## The density of states near the Fermi level and lattice parameter a of crystals of the WC type

In this section we turn to 7 crystals of the WC type, whose density of states near the Fermi level and lattice parameter a were calculated with rSCAN using GPAW 26.7.0 and are set out in the table below.

```
crystal  DOS within 0.2 eV of the Fermi level (states/eV per atom)   a (Å)
TaAs                                                         0.142  3.4074
LuHf                                                         1.141  3.3256
TaP                                                          0.141  3.3153
NbN                                                          0.089  2.9437
TaN                                                          0.027  2.9349
TiAl                                                         1.167  2.8692
AlW                                                          0.561  2.8323
```

Of the crystals listed, TaAs has the largest lattice parameter a, 3.4074 Å, and AlW the smallest, at 2.8323 Å. The lattice parameter a and the density of states near the Fermi level of these crystals do not appear to be related in any clear way.